# Density, density of states near the Fermi level, mean nearest-neighbour distance and net spin moment per atom for a set of crystals of two elements

Here are calculated values for 9 crystals of two elements, covering density, density of states near the Fermi level, mean nearest-neighbour distance and net spin moment per atom, obtained with PBE using the unnamed code.

| crystal | structure | density (g/cm³) | DOS within 0.2 eV of the Fermi level (states/eV per atom) | mean nearest-neighbour distance (Å) | net moment per atom (μB) |
|---|---|---|---|---|---|
| MnCo3 | Cmmm | 8.482 | 1.6 | 2.44 | 1.901 |
| CaNi5 | P6/mmm | 6.669 | 1.2 | 2.50 | 0.383 |
| Mn3Pt | Cu3Au type | 12.379 | 1.2 | 2.57 | 0.534 |
| FePd4 | R-3m | 10.798 | 1.2 | 2.68 | 0.813 |
| CoF3 | R-3c | 3.897 | 1.1 | 1.91 | 0.695 |
| Co2Ag3 | R-3m | 9.630 | 0.9 | 2.76 | 0.682 |
| Co9Ag | Amm2 | 9.160 | 0.8 | 2.45 | 1.483 |
| Fe2B | I4/mcm | 7.536 | 0.8 | 2.14 | 1.230 |
| VO2 | I4_1/amd | 4.180 | 0.7 | 1.92 | 0.333 |

As a rough rule in this table, the density is higher for crystals whose mean nearest-neighbour distance is larger, although not every pair follows it. The trend breaks for CaNi5 relative to MnCo3, where a larger mean nearest-neighbour distance (2.50 Å rather than 2.44 Å) comes with a density that is lower, namely 6.669 g/cm³ rather than 8.482 g/cm³. The density is highest for Mn3Pt, at 12.379 g/cm³, and lowest for CoF3, at 3.897 g/cm³.